The following table reports calculated mean nearest-neighbour distance and density for 13 crystals that contain cadmium, obtained with MACE-MPA-0 in MACE. The mean atomic mass is determined by the composition and is therefore not an outcome of the calculations. It should be kept in mind that such calculations do not establish whether every one of these crystals can be synthesised, and several exist only on paper.

| crystal | structure | mean atomic mass (u) | mean nearest-neighbour distance (Å) | density (g/cm³) |
|---|---|---|---|---|
| Be4CdSe2S3 | R3m | 40 | 2.198 | 3.7 |
| Sc2CdSe4 | P-42m | 74 | 2.612 | 4.0 |
| RbScCdN2 | P-4m2 | 54 | 2.422 | 4.1 |
| GaCd2CuS4 | I-42m | 61 | 2.394 | 4.5 |
| MgCd2Te2Se | P3m1 | 97 | 2.777 | 4.8 |
| Zn3Cd2O5 | R3m | 50 | 2.054 | 5.9 |
| BaCd3Se4 | Pm-3m | 99 | 3.029 | 5.9 |
| BaCdO2 | P4/mmm | 70 | 2.587 | 6.5 |
| CdAu2SiSe4 | I-4 | 106 | 2.454 | 6.7 |
| AlCdAuO4 | R3m | 57 | 2.032 | 7.4 |
| CdAg2Sn | P3m1 | 112 | 2.954 | 8.6 |
| HfCd3 | I4/mmm | 129 | 3.060 | 10.1 |
| CdAu | CsCl type | 155 | 2.933 | 13.2 |

For the majority of entries, a crystal whose mean atomic mass is higher than that of another also has a larger mean nearest-neighbour distance. Comparing CdAu2SiSe4 and Sc2CdSe4 shows a deviation from this behaviour, since CdAu2SiSe4 combines a higher mean atomic mass (106 u against 74 u) with a mean nearest-neighbour distance that is smaller (2.454 Å against 2.612 Å).

A further exception concerns AlCdAuO4 and Be4CdSe2S3: AlCdAuO4 has the higher mean atomic mass (57 u against 40 u), yet its mean nearest-neighbour distance of 2.032 Å is smaller than the 2.198 Å found for Be4CdSe2S3. The mean nearest-neighbour distance ranges from 2.032 Å for AlCdAuO4 to 3.060 Å for HfCd3.